The maximum shift of a host atom and outward shift of the neighbours of 13 point defects in crystals that contain niobium were obtained from PET-OMAD-S calculations performed with UPET 0.3.1 and are collected in the table.

| crystal | crystal structure | defect | max. shift of a host atom (Å) | mean outward shift of neighbours (Å) |
|---|---|---|---|---|
| TaNb3P4 | Cm | Nb vacancy (site 1 of 3), cell of 23 atoms | 0.066 | −0.038 |
| Nb6BiSb | Pm-3 | Nb-on-Sb antisite, cell of 32 atoms | 0.018 | −0.014 |
| Nb6AlGa | Pm-3 | Al-on-Ga antisite, cell of 32 atoms | 0.004 | 0.001 |
| TaNb2N3 | P-6m2 | Nb-on-Ta antisite, cell of 24 atoms | 0.015 | 0.014 |
| NbPd3 | I4/mmm | Nb-on-Pd antisite (site 2 of 2), cell of 36 atoms | 0.100 | 0.014 |
| Ta3Nb2C5 | C2/m | Ta vacancy (site 2 of 2), cell of 29 atoms | 0.112 | 0.018 |
| NbReMoS6 | – | S vacancy (next to 1 Mo and 2 Re), sheet, cell of 26 atoms | 0.089 | 0.020 |
| Ti3Nb3Al2C4 | P-3m1 | C vacancy (next to 6 Nb), cell of 47 atoms | 0.044 | 0.028 |
| TaNbAsP | Imm2 | As-on-Ta antisite, cell of 36 atoms | 0.105 | 0.037 |
| HfNbC2 | Pmmn | Hf vacancy, cell of 31 atoms | 0.081 | 0.042 |
| NbWO4 | Cmmm | Nb-on-W antisite, cell of 24 atoms | 0.078 | 0.050 |
| ZrTiNbN3 | Imm2 | Ti vacancy, cell of 29 atoms | 0.117 | 0.092 |
| NbSiC2 | P6_3mc | Nb vacancy, cell of 31 atoms | 0.225 | 0.125 |

Where the outward shift of the neighbours is larger, the maximum shift of a host atom is mostly larger too. A departure from this tendency is seen for the Nb-on-W antisite in NbWO4 and the Ta vacancy in Ta3Nb2C5. Although the outward shift of the neighbours of the Nb-on-W antisite in NbWO4 (0.050 Å) is larger than that of the Ta vacancy in Ta3Nb2C5 (0.018 Å), its maximum shift of a host atom is smaller, at 0.078 Å against 0.112 Å. The extremes of the maximum shift of a host atom are given by the Nb vacancy in NbSiC2 with 0.225 Å at the upper end and by the Al-on-Ga antisite in Nb6AlGa with 0.004 Å at the lower end.